Calculated ionisation energy, electron affinity and band gap in films with (001) faces

Here 12 films with (001) faces are listed with ionisation energy, electron affinity and band gap. These values were calculated in GPAW with HSE06@PBE. These calculations start from structures relaxed with r2SCAN.

| crystal | crystal structure | film | ionisation energy (eV) | electron affinity (eV) | band gap (eV) |
|---|---|---|---|---|---|
| MgGeO3(001) | Pnma | 7.4 Å | 7.99 | 4.535 | 3.46 |
| AgBr(001) | rock salt | 14.2 Å | 6.35 | 4.284 | 2.07 |
| RuSe2(001) | Pa-3 | 12.0 Å | 5.61 | 4.237 | 1.37 |
| Pb4TeSe2S(001) | C2/m | 14.2 Å | 5.63 | 3.993 | 1.64 |
| Ag2CO3(001) | P2_1/m | 4.9 Å | 6.85 | 3.957 | 2.90 |
| BaMoS4(001) | I4_1/a | 4.1 Å | 6.46 | 3.677 | 2.78 |
| SiGe2(001) | C2/c | 6.5 Å, H-capped | 5.02 | 3.199 | 1.82 |
| YAsO4(001) | I4_1/a | 5.6 Å | 8.71 | 2.902 | 5.81 |
| Na4ZnCdS4(001) | I222 | 16.3 Å | 5.56 | 2.439 | 3.12 |
| PbF2(001) | P4_12_12 | 10.0 Å | 7.44 | 2.195 | 5.24 |
| MgSiO3(001) | C2/c | 4.9 Å | 7.09 | 1.979 | 5.11 |
| CsI(001) | – | 12 Å, Cs at the surface | 6.09 | 1.313 | 4.78 |

The band gap ranges from 1.37 eV for RuSe2(001) to 5.81 eV for YAsO4(001). Crystals with a larger band gap mostly have a higher ionisation energy as well. The rule has exceptions. One exception is Na4ZnCdS4(001). Its band gap of 3.12 eV exceeds the 2.07 eV of AgBr(001). Its ionisation energy, 5.56 eV, is nevertheless lower than the 6.35 eV of AgBr(001). In the table, 4 crystals contain oxygen. Their mean band gap is 4.32 eV, against 2.85 eV for the rest.